This table holds calculated minimum direct gaps for 7 crystals of space group Cmcm that contain oxygen. The calculations used LAK and were run in VASP. Relaxation of the structures was done earlier with PBEsol, not with the method used here. The atomic mass column is taken from the formula. It was not calculated.

```
crystal   minimum direct gap (eV)  mean atomic mass (u)
Hf2ZnO5                      4.66                 62.79
MgWO4                        5.25                 45.36
NaICl2O2                     3.47                 42.13
MgMoO4                       4.38                 30.71
NaH2IO2                      3.04                 30.65
MgSeO4                       4.00                 27.88
MgCrO4                       2.28                 23.38
```

Of all crystals listed, MgWO4 has the largest minimum direct gap (5.25 eV) and MgCrO4 the smallest (2.28 eV). Where the mean atomic mass is higher, the minimum direct gap is mostly larger too.

Hf2ZnO5 and MgWO4 go against this tendency. Hf2ZnO5 has the higher mean atomic mass of the two (62.79 u against 45.36 u). Yet its minimum direct gap is smaller: 4.66 eV against 5.25 eV. The minimum direct gap grows at each step down the group in the series MgCrO4 2.28 eV, MgMoO4 4.38 eV, MgWO4 5.25 eV. MgMoO4 and NaH2IO2 have nearly the same mean atomic mass, 30.71 u and 30.65 u. Their minimum direct gaps differ clearly: 4.38 eV against 3.04 eV.